Elastic constant C33 and lattice parameter a of crystals of space group I4/mmm: Calculated Values

For 7 crystals of space group I4/mmm, the elastic constant C33 and lattice parameter a were calculated with PBE+D3(BJ) using CP2K, and the table gives the results.

| crystal | C33 (GPa) | a (Å) |
|---|---|---|
| Sn | 68.9 | 3.9769 |
| Al3Sb | 59.6 | 4.1378 |
| Bi2SeO2 | 124.2 | 3.9226 |
| InPb2 | 61.5 | 4.1452 |
| LaC2 | 385.1 | 3.9209 |
| Bi2SO2 | 146.2 | 3.8569 |
| Bi2TeO2 | 101.5 | 4.0096 |

Where the lattice parameter a is larger, the elastic constant C33 is usually lower. Compare InPb2 with Al3Sb: the lattice parameter a is 4.1452 Å against 4.1378 Å, while the elastic constant C33 is 61.5 GPa against 59.6 GPa, so InPb2 has the higher elastic constant C33 despite the larger lattice parameter a. The lattice parameter a barely differs between Bi2SeO2 (3.9226 Å) and LaC2 (3.9209 Å), while the elastic constant C33 does: 124.2 GPa against 385.1 GPa. The highest elastic constant C33 in the table belongs to LaC2, at 385.1 GPa, and the lowest to Al3Sb, at 59.6 GPa.